## Calculated Poisson's ratio, elastic constant C11, c-axis lattice thermal conductivity at 300 K and maximum zone-centre phonon frequency without LO shift of crystals of space group I-4

For 7 crystals of space group I-4, the Poisson's ratio, elastic constant C11, c-axis lattice thermal conductivity at 300 K and maximum zone-centre phonon frequency without LO shift below were computed with PET-OMAD-S using UPET.

```
crystal     Poisson's ratio  C11 (GPa)  c-axis lattice thermal conductivity at 300 K (W/(m K))  max. phonon at Γ, no LO shift (cm⁻¹)
BAsO4                 0.181      118.1                                                    38.7                                 917.1
BNO4                  0.165      264.3                                                    75.4                                 972.9
MgGa2GeN4             0.267      239.2                                                    68.9                                 682.0
Si9Sn                 0.269      131.2                                                    21.7                                 492.0
ZnAg2GeTe4            0.343       61.4                                                     1.4                                 211.2
GaInB2N4              0.256      421.5                                                    26.8                                 845.0
BPSe4                 0.248       53.1                                                     5.2                                 604.2
```

ZnAg2GeTe4 has the highest Poisson's ratio in the table, 0.343, and BNO4 the lowest, 0.165. Where the Poisson's ratio is higher, the maximum zone-centre phonon frequency without LO shift tends to be lower.

Compare MgGa2GeN4 and BPSe4: the Poisson's ratio is 0.267 against 0.248, so higher for MgGa2GeN4, but the maximum zone-centre phonon frequency without LO shift of MgGa2GeN4, 682.0 cm⁻¹, is higher than the 604.2 cm⁻¹ of BPSe4. The 4 crystals that contain boron have a mean Poisson's ratio of 0.212, the others one of 0.293. Calculations of this kind leave open whether all these crystals can be made. Some are known only on paper.